### Results for antimony-doped crystals: substitution energy and density of states near the Fermi level

We calculated the substitution energy and density of states near the Fermi level of 9 antimony-doped crystals with PBE in VASP and give the results in the table.

| crystal | crystal structure | defect | substitution energy (eV) | DOS within 0.4 eV of the Fermi level (states/eV per atom) |
|---|---|---|---|---|
| Ta2SiGe | Imm2 | Sb-doped, cell of 32 atoms | 1.3 | 0.44 |
| SiPb | wurtzite | Sb-doped, cell of 36 atoms | −0.1 | 0.19 |
| Ge2Sn3C | P3m1 | Sb-doped, cell of 24 atoms | 0.2 | 0.20 |
| In2Pt | antifluorite | Sb-doped, cell of 24 atoms | 0.1 | 0.43 |
| Mg4P2Se | P4/mmm | Sb-doped, cell of 28 atoms | 0.9 | 0.34 |
| TaNbAsP | Imm2 | Sb-doped, cell of 36 atoms | 1.6 | 0.24 |
| MoSi2 | I4/mmm | Sb-doped, cell of 27 atoms | 2.4 | 0.16 |
| CdSnP2 | R3m | Sb-doped, cell of 28 atoms | 0.9 | 0.21 |
| CoNi3Si8 | Pmmm | Sb-doped, cell of 24 atoms | 1.9 | 0.27 |

The highest substitution energy in the set belongs to Sb-doped MoSi2 at 2.4 eV, the lowest to Sb-doped SiPb at −0.1 eV. Sorted by density of states near the Fermi level, the crystals show no clear pattern in their substitution energies.

All defects here are neutral. Their energies refer to atoms exchanged with the pure elements.